### Maximum zone-centre phonon frequency without LO shift, density and mean nearest-neighbour distance of crystals of three elements

The table below collects the maximum zone-centre phonon frequency without LO shift, density and mean nearest-neighbour distance for 13 crystals of three elements, computed with r2SCAN+SOC in the unnamed plane-wave code. Keep in mind that the mean atomic mass is not an output of the calculations, because the formula fixes it.

| crystal | structure | max. phonon at Γ, no LO shift (cm⁻¹) | density (g/cm³) | mean atomic mass (u) | mean nearest-neighbour distance (Å) |
|---|---|---|---|---|---|
| HfSnO4 | P-4m2 | 700.7 | 8.8 | 60 | 2.03 |
| ZnSnSb2 | P-4m2 | 198.2 | 5.6 | 107 | 2.69 |
| YPtSb | half-Heusler | 184.7 | 9.5 | 135 | 2.85 |
| ZnAlC | half-Heusler | 260.0 | 4.8 | 35 | 2.28 |
| Ga3In2As5 | C2 | 257.3 | 5.4 | 81 | 2.49 |
| Cs2SnI6 | Fm-3m | 155.5 | 4.6 | 127 | 3.18 |
| ZnSnP2 | P-4m2 | 336.5 | 4.5 | 62 | 2.41 |
| HfTiO4 | P-4m2 | 702.1 | 7.7 | 48 | 1.97 |
| Sc3InN4 | Cmmm | 632.2 | 5.4 | 38 | 2.25 |
| ZrHfO4 | P-4m2 | 659.9 | 8.3 | 56 | 2.07 |
| Sc3AlN4 | Cmmm | 709.8 | 4.2 | 27 | 2.17 |
| Sc3GaN4 | Cmmm | 680.9 | 4.9 | 33 | 2.19 |
| Al4PN3 | P-43m | 603.2 | 3.0 | 23 | 1.99 |

There's a trend here: go to a larger mean nearest-neighbour distance and the maximum zone-centre phonon frequency without LO shift tends to be lower. Not every pair fits. With 2.17 Å, Sc3AlN4 has a larger mean nearest-neighbour distance than Al4PN3 (1.99 Å), and still its maximum zone-centre phonon frequency without LO shift of 709.8 cm⁻¹ is higher than that of Al4PN3, 603.2 cm⁻¹. Here is a group trend. Moving one element down its column of the periodic table, the maximum zone-centre phonon frequency without LO shift drops each time: Sc3AlN4 709.8 cm⁻¹, Sc3GaN4 680.9 cm⁻¹, Sc3InN4 632.2 cm⁻¹.